Minimum direct gap and ionisation energy for a set of films that contain sulfur

Calculations with PBE in CP2K 2026.2 give the minimum direct gap and ionisation energy for each of the 16 films that contain sulfur in the table. The geometry of each crystal was taken from a previous relaxation with PBEsol.

| crystal | crystal structure | film | minimum direct gap (eV) | ionisation energy (eV) |
|---|---|---|---|---|
| ZrHfS4(010) | P2_1/m | 3.8 Å | 1.931 | 6.38 |
| YNbSN2(11-20) | P-6m2 | 5.5 Å | 1.115 | 5.42 |
| Ag3PS4(100) | Pmn2_1 | 11.3 Å | 1.808 | 5.62 |
| BaCSNCl(010) | P2_1/m | 11.4 Å | 3.985 | 5.57 |
| Al2In2S5O(100) | C2 | 9.1 Å | 0.984 | 5.66 |
| Al2CS(11-20) | P3m1 | 3.4 Å | 2.173 | 5.31 |
| CuAgS(100) | Cmcm | 7.8 Å | 1.594 | 5.49 |
| LiAlS2(11-20) | P3m1 | 9.4 Å | 2.544 | 6.11 |
| KHS(010) | P2_1/m | 7.3 Å | 3.021 | 4.75 |
| ZnHgS2(11-20) | P3m1 | 3.9 Å | 2.273 | 6.08 |
| ZnHgSeS(11-20) | R3m | 4.1 Å | 1.787 | 5.73 |
| ZnCdHgS3(11-20) | P3m1 | 6.0 Å | 1.634 | 5.83 |
| AlAgS2(11-20) | P3m1 | 8.7 Å | 1.458 | 5.90 |
| CdS(10-10) | wurtzite | 7.2 Å | 1.685 | 5.89 |
| ZnCd2Te2S(11-20) | P3m1 | 8.6 Å | 1.614 | 5.33 |
| Na2S(001) | Pnma | 12.5 Å | 1.938 | 3.94 |

Comparing the minimum direct gap with the ionisation energy, no clear pattern appears in these data. Although ZrHfS4(010) and Na2S(001) are nearly equal in minimum direct gap, 1.931 eV against 1.938 eV, they differ clearly in ionisation energy, 6.38 eV against 3.94 eV.